### Table of volume per atom and density for crystals that contain carbon

The table lists the volume per atom and density of 9 crystals that contain carbon, calculated with PET-OMat-S in UPET. Mean atomic masses need no calculation of the kind above. They are read off the chemical formula.

| crystal | structure | mean atomic mass (u) | volume per atom (Å³) | density (g/cm³) |
|---|---|---|---|---|
| YbC6 | P6_3/mmc | 35.02 | 10.0 | 5.8 |
| TiTaMoC3 | P3m1 | 60.13 | 10.6 | 9.4 |
| SiC | I2_12_12_1 | 20.05 | 11.2 | 3.0 |
| LiCNO | R3m | 12.24 | 11.2 | 1.8 |
| LaNi2B2C | I4/mmm | 48.32 | 11.7 | 6.9 |
| Zr2TiC | P6_3/mmc | 60.58 | 17.4 | 5.8 |
| Si5Sn2C | Cmm2 | 48.73 | 20.7 | 3.9 |
| SiSn2C | P3m1 | 69.38 | 22.0 | 5.2 |
| CsLuScAsC | P4_2mc | 87.95 | 31.3 | 4.7 |

There is a tendency for the volume per atom to be larger when the mean atomic mass is higher. The tendency does not hold for YbC6 and LiCNO. Although YbC6 has a higher mean atomic mass (35.02 u against 12.24 u), its volume per atom of 10.0 Å³ is smaller than the 11.2 Å³ of LiCNO. The volume per atom ranges from 10.0 Å³ for YbC6 to 31.3 Å³ for CsLuScAsC.